## Calculation of lattice parameter b, volume per atom and formation energy for crystals of space group Pm that contain sulfur

This table contains 10 crystals of space group Pm that contain sulfur. Their lattice parameter b, volume per atom and formation energy were computed in GPAW with r2SCAN.

<table>
<tr><th>crystal</th><th>b (Å)</th><th>volume per atom (Å³)</th><th>formation energy (eV/atom)</th></tr>
<tr><td>Mg2ZnCdS2O2</td><td>3.70</td><td>17.046</td><td>-1.6357</td></tr>
<tr><td>Nb2Mo2SeS5</td><td>3.30</td><td>17.703</td><td>-1.0333</td></tr>
<tr><td>Nb2Mo2Se3S3</td><td>3.35</td><td>18.681</td><td>-0.9294</td></tr>
<tr><td>Nb2Mo2Se5S</td><td>3.38</td><td>19.605</td><td>-0.8185</td></tr>
<tr><td>Cd4SeS3</td><td>4.20</td><td>26.138</td><td>-0.8013</td></tr>
<tr><td>TaNbS5</td><td>4.75</td><td>24.654</td><td>-0.7787</td></tr>
<tr><td>Cd4TeSeS2</td><td>4.32</td><td>28.314</td><td>-0.7208</td></tr>
<tr><td>Sn6Pb2Te2Se5S</td><td>4.24</td><td>29.491</td><td>-0.4439</td></tr>
<tr><td>NaAuH2S2</td><td>4.41</td><td>17.518</td><td>-0.3940</td></tr>
<tr><td>Cu3PS4</td><td>3.96</td><td>17.612</td><td>-0.2609</td></tr>
</table>

The largest lattice parameter b in the table is found for TaNbS5 (4.75 Å), the smallest for Nb2Mo2SeS5 (3.30 Å). Where the lattice parameter b is larger, the formation energy is mostly higher too. One exception is given by TaNbS5, whose lattice parameter b (4.75 Å) is larger than that of Cu3PS4 (3.96 Å) while its formation energy (-0.7787 eV/atom) is lower than that of Cu3PS4 (-0.2609 eV/atom).